### Table of minimum direct gaps for crystals that contain cadmium

I ran RPBE calculations in GPAW for 9 crystals that contain cadmium. The table gives their minimum direct gaps. The geometries come from an earlier relaxation with r2SCAN. That is not the method behind the values here. The mean atomic mass is simply taken from the composition. Whether every crystal here can be made is a separate question. These calculations do not answer it, and some of the crystals exist only on paper.

| crystal | minimum direct gap (eV) | mean atomic mass (u) |
|---|---|---|
| MgCd2TeO6 (Fm-3m) | 0.2 | 47 |
| Zn2Cd3HgS6 (Cm) | 1.1 | 72 |
| BaCd2P2 (P-3m1) | 0.8 | 85 |
| CsCdBr3 (P6_3/mmc) | 3.1 | 97 |
| BaCdSbF (P4/nmm) | 0.4 | 98 |
| CdPb3S4 (Pmmm) | 0.4 | 108 |
| Cd4Te3Se (Pmm2) | 0.7 | 114 |
| Cd4Te3Se (Cm) | 0.6 | 114 |
| ZnCdHgTe3 (Cm) | 0.4 | 127 |

There is no clear link between mean atomic mass and minimum direct gap among these crystals. The mean atomic mass hardly differs between CsCdBr3 and BaCdSbF (97 u and 98 u). The minimum direct gap does: 3.1 eV for CsCdBr3, 0.4 eV for BaCdSbF. The largest minimum direct gap belongs to CsCdBr3, with 3.1 eV. The smallest belongs to MgCd2TeO6, with 0.2 eV.